The calculations covered 21 films that contain niobium. They were done in the unnamed code with r2SCAN. The table records the work function, surface energy, density of states near the Fermi level and mean nearest-neighbour distance for each.

| crystal | crystal structure | film | work function (eV) | surface energy (J/m²) | DOS within 0.2 eV of the Fermi level (states/eV per atom) | mean nearest-neighbour distance (Å) |
|---|---|---|---|---|---|---|
| NbPt8(001) | I4/mmm | 3.9 Å | 5.595 | 2.232 | 0.931 | 2.63 |
| NbNi4P2(001) | P4_2/mnm | 3.5 Å | 4.732 | 2.112 | 0.791 | 2.28 |
| TiNbSi4(010) | Amm2 | 3.5 Å | 4.710 | 2.124 | 0.730 | 2.43 |
| TaNbAsP(100) | Imm2 | 5.1 Å | 4.706 | 2.570 | 0.719 | 2.48 |
| Nb2AsP(010) | Imm2 | 8.5 Å | 4.615 | 2.660 | 0.653 | 2.52 |
| NbRh(101) | P4/mmm | 9.1 Å | 4.555 | 2.362 | 0.885 | 2.68 |
| NbMoN2(11-20) | P-6m2 | 8.7 Å | 4.231 | 2.310 | 0.379 | 2.11 |
| Ta2NbC3(10-10) | P-3m1 | 11.0 Å | 4.222 | 3.425 | 0.351 | 2.12 |
| Nb2V2CN3(100) | Imm2 | 7.2 Å | 4.153 | 3.010 | 0.619 | 2.03 |
| NbN(11-20) | WC type | 10.4 Å | 4.135 | 3.183 | 0.432 | 2.17 |
| NbS(10-10) | NiAs type | 11.3 Å | 4.061 | 0.855 | 0.582 | 2.45 |
| TaNbC2(11-20) | P-6m2 | 9.2 Å | 4.039 | 2.411 | 0.311 | 2.09 |
| TiNb3C2N2(11-20) | P-6m2 | 6.1 Å | 4.024 | 2.943 | 0.417 | 2.05 |
| TaNb5N6(10-10) | P-62m | 4.4 Å | 3.828 | 3.208 | 0.770 | 2.11 |
| NbB(001) | Cmcm | 4.7 Å | 3.663 | 3.368 | 0.348 | 2.06 |
| TaNbN(100) | P4/nmm | 6.3 Å | 3.566 | 2.611 | 0.680 | 2.11 |
| NbC(10-10) | NiAs type | 8.1 Å | 3.558 | 2.604 | 0.445 | 2.18 |
| Nb4C3(11-20) | R-3m | 7.8 Å | 3.555 | 3.278 | 0.525 | 2.10 |
| ScNbB2(100) | Pmn2_1 | 6.3 Å | 3.500 | 2.597 | 0.396 | 2.04 |
| Ti5Nb(010) | Cm | 4.3 Å | 3.429 | 2.052 | 1.479 | 2.67 |
| TiTaNb2C4(110) | P4mm | 4.4 Å | 3.346 | 1.798 | 0.365 | 2.13 |

The highest density of states near the Fermi level belonged to Ti5Nb(010). It came to 1.479 states/eV per atom. The lowest belonged to TaNbC2(11-20), at 0.311 states/eV per atom. We saw a tendency in the table. Where the mean nearest-neighbour distance was larger, the density of states near the Fermi level was mostly higher too. The tendency failed for Ta2NbC3(10-10) and Nb2V2CN3(100). Ta2NbC3(10-10) had a larger mean nearest-neighbour distance (2.12 Å against 2.03 Å). But its density of states near the Fermi level of 0.351 states/eV per atom was lower than the 0.619 states/eV per atom of Nb2V2CN3(100). NbRh(101) and Ti5Nb(010) had nearly the same mean nearest-neighbour distance, 2.68 Å and 2.67 Å. Their density of states near the Fermi level differed clearly: 0.885 states/eV per atom against 1.479 states/eV per atom. Among the crystals that contain carbon, 7 in all, the density of states near the Fermi level averaged 0.433 states/eV per atom. The remaining crystals averaged 0.698 states/eV per atom.